The table lists 9 crystals with the hcp structure. For each one it gives the Fermi velocity, density and lattice parameter a. All values were calculated with r2SCAN in VASP 6.6.1.

```
crystal  mean Fermi velocity (×10⁵ m/s)  density (g/cm³)  a (Å)
Ce                                  2.8            9.415   3.09
Cr                                  3.7            7.455   2.45
Gd                                  4.2            7.725   3.64
Mo                                  5.5            9.941   2.74
Re                                  5.7           21.030   2.76
Cs                                  6.1            1.770   5.63
Rb                                  7.7            1.491   5.09
K                                   8.5            0.851   4.72
Al                                 15.3            2.809   2.82
```

Of all crystals in the table, Cs has the largest lattice parameter a (5.63 Å). Cr has the smallest lattice parameter a (2.45 Å). As a rule, a larger lattice parameter a comes with a lower density. There may be exceptions. Take Ce and Cr. The lattice parameter a of Ce is larger (3.09 Å vs. 2.45 Å), but its density is higher (9.415 g/cm³ vs. 7.455 g/cm³). This goes against the trend.